# Calculated maximum shift of a host atom and maximum gap near the Fermi level of point defects in crystals that contain germanium

The table below gives the maximum shift of a host atom and maximum gap near the Fermi level of 10 point defects in crystals that contain germanium, which I calculated with PBEsol in Quantum ESPRESSO.

\begin{tabular}{lrrrr}
\hline
crystal & crystal structure & defect & max. shift of a host atom (Å) & max. gap near the Fermi level (eV) \\
\hline
Ge2SiN4 & Pm & Ge interstitial, cell of 29 atoms & 2.0 & 1.532 \\
SiGeSn2O8 & Immm & O vacancy (next to 1 Ge, 1 Si and 1 Sn), cell of 23 atoms & 0.7 & 1.639 \\
Ge6Te3SeS2 & P1 & Ge vacancy (site 5 of 6), cell of 23 atoms & 0.5 & 0.486 \\
Rb4GeS4 & P-43m & S vacancy, cell of 35 atoms & 0.3 & 1.435 \\
Mg2SiGeN4 & P2\_1 & Mg vacancy (site 1 of 2), cell of 31 atoms & 0.3 & 2.733 \\
GeO2 & P4\_2/mnm & H interstitial, cell of 25 atoms & 0.3 & 1.755 \\
ZrTi2GeO8 & Pm & O vacancy (site 7 of 8), cell of 23 atoms & 0.2 & 2.544 \\
Hf2SiGeO8 & I-4 & Ge-on-Hf antisite (site 2 of 2), cell of 24 atoms & 0.2 & 2.176 \\
Si5GeN8 & Pm & Li interstitial, cell of 29 atoms & 0.2 & 3.885 \\
Si3Ge3N8 & R3 & H interstitial, cell of 29 atoms & 0.2 & 2.982 \\
\hline
\end{tabular}

The maximum gap near the Fermi level is largest for the Li interstitial in Si5GeN8 and smallest for the Ge vacancy in Ge6Te3SeS2. Crystals with a larger maximum shift of a host atom mostly have a smaller maximum gap near the Fermi level. The tendency does not hold for the Ge interstitial in Ge2SiN4 and the Ge vacancy in Ge6Te3SeS2. Although the Ge interstitial in Ge2SiN4 has the larger maximum shift of a host atom, 2.0 Å compared with 0.5 Å, its maximum gap near the Fermi level of 1.532 eV is larger than the 0.486 eV of the Ge vacancy in Ge6Te3SeS2. Another case I noted: the maximum shift of a host atom of the O vacancy in SiGeSn2O8 is larger than that of the S vacancy in Rb4GeS4 (0.7 Å and 0.3 Å), while its maximum gap near the Fermi level, at 1.639 eV, is larger than the 1.435 eV I obtained for the S vacancy in Rb4GeS4. Taking only the 4 crystals that contain nitrogen, the mean maximum gap near the Fermi level is 2.783 eV, compared with 1.673 eV for all other entries.